## Calculated values of defect formation energy and density of states near the Fermi level for point defects in crystals that contain gallium

The following table contains the calculated defect formation energy and density of states near the Fermi level for 11 point defects in crystals that contain gallium. All values were obtained with PBEsol in VASP 6.6.1.

| crystal | crystal structure | defect | defect formation energy (eV) | DOS within 0.4 eV of the Fermi level (states/eV per atom) |
|---|---|---|---|---|
| Sc6GaTe2 | P-62m | Te vacancy, cell of 26 atoms | 4.249 | 1.199 |
| Ga4Sb3As | P-43m | Sb interstitial, cell of 33 atoms | 2.931 | 0.140 |
| Li2GaRh | F-43m | Ga vacancy, cell of 31 atoms | 2.889 | 0.316 |
| GaIn2SbAs2 | P3m1 | As vacancy (next to 1 Ga and 3 In), cell of 23 atoms | 2.172 | 0.193 |
| LaGa2 | Cmmm | Ga vacancy, −2.4% biaxial strain in the (11-20) plane, cell of 23 atoms | 2.004 | 0.701 |
| Ga3In2Sb5 | R3m | Ga-on-Sb antisite (site 1 of 5), cell of 30 atoms | 1.009 | 0.183 |
| MnGaCo2 | Heusler | Ga-on-Co antisite, cell of 32 atoms | 0.899 | 0.635 |
| Ga4Ru3 | C2/m | Ru vacancy (10-fold site), cell of 34 atoms | 0.783 | 0.692 |
| MnGa2Co | I4/mmm | Ga-on-Mn antisite, cell of 32 atoms | 0.686 | 0.656 |
| Li3Ga2 | R-3m | Ga-on-Li antisite (next to 7 Ga and 7 Li), cell of 35 atoms | 0.066 | 0.199 |
| K2Mg3Ga3 | R3m | Mg vacancy (next to 4 Ga and 4 K), cell of 31 atoms | −1.073 | 0.333 |

In this set of crystals, the density of states near the Fermi level varied without any apparent dependence on the defect formation energy. Of the crystals in the table, the Te vacancy in Sc6GaTe2 had the highest density of states near the Fermi level (1.199 states/eV per atom) and the Sb interstitial in Ga4Sb3As the lowest density of states near the Fermi level (0.140 states/eV per atom). The defects were treated as neutral. Their energies were taken relative to the pure elements as the reservoir for added or removed atoms.